# Mean nearest-neighbour distance, effective electron mass and maximum zone-centre phonon frequency without LO shift of crystals that contain sulfur

We calculated the mean nearest-neighbour distance, effective electron mass and maximum zone-centre phonon frequency without LO shift of 8 crystals that contain sulfur with r2SCAN+rVV10 in the unnamed plane-wave code. The table gives the values.

```
crystal,structure,mean nearest-neighbour distance (Å),electron mass (mₑ),"max. phonon at Γ, no LO shift (cm⁻¹)"
HgSO4,F-43m,1.587,0.481,1129.96
SiGeS4,P-4m2,2.193,0.427,625.39
SiS2,P2_1/c,2.131,0.561,603.05
WS2,R3m,2.407,0.559,437.69
GaTlSeS,P-6m2,2.532,0.111,319.01
InS,C2/m,2.547,0.310,302.28
GaIn3Se3S,P3m1,2.570,0.133,283.53
Sn2SeS,Pmn2_1,2.687,0.237,265.37
```

SiS2 gave the largest effective electron mass of all the crystals listed (0.561 mₑ), and GaTlSeS gave the smallest effective electron mass (0.111 mₑ). A larger effective electron mass tended to go with a smaller mean nearest-neighbour distance in this set. The tendency did not hold for Sn2SeS and GaTlSeS. Although the effective electron mass of Sn2SeS was larger (0.237 mₑ, compared with 0.111 mₑ), its mean nearest-neighbour distance came out larger (2.687 Å, compared with 2.532 Å). We compared the 3 crystals that contain selenium with the rest: their mean effective electron mass was 0.160 mₑ, compared with 0.468 mₑ for the others.